The table below covers 7 crystals of space group P1 that contain sulfur. The lattice parameter c and density in it were calculated with rev-vdW-DF2, using CP2K. The mean atomic mass isn't something we calculated. It follows directly from the formula.

```json
[
  {"crystal": "Nb3Se2S4", "mean atomic mass (u)": 62.77, "c (Å)": 6.49, "density (g/cm³)": 5.080},
  {"crystal": "ZnCu2SnSe2S2", "mean atomic mass (u)": 66.66, "c (Å)": 6.87, "density (g/cm³)": 4.990},
  {"crystal": "ZnCu2SnSeS3", "mean atomic mass (u)": 60.79, "c (Å)": 6.78, "density (g/cm³)": 4.738},
  {"crystal": "ZnCu2SnSe3S", "mean atomic mass (u)": 72.52, "c (Å)": 6.97, "density (g/cm³)": 5.203},
  {"crystal": "In4TeSeS4", "mean atomic mass (u)": 79.41, "c (Å)": 7.21, "density (g/cm³)": 5.232},
  {"crystal": "ZnCdAsPS6", "mean atomic mass (u)": 47.60, "c (Å)": 6.86, "density (g/cm³)": 3.639},
  {"crystal": "ZnCu2SnTeSe2S", "mean atomic mass (u)": 78.60, "c (Å)": 7.09, "density (g/cm³)": 5.330}
]
```

Now compare mean atomic mass with lattice parameter c: crystals with a higher mean atomic mass mostly have a larger lattice parameter c too. If you compare Nb3Se2S4 with ZnCdAsPS6, it goes against the trend. Nb3Se2S4 has the higher mean atomic mass (62.77 u against 47.60 u), and still its lattice parameter c (6.49 Å) is smaller than that of ZnCdAsPS6 (6.86 Å). Among these crystals, In4TeSeS4 has the largest lattice parameter c, 7.21 Å, while Nb3Se2S4 has the smallest, 6.49 Å.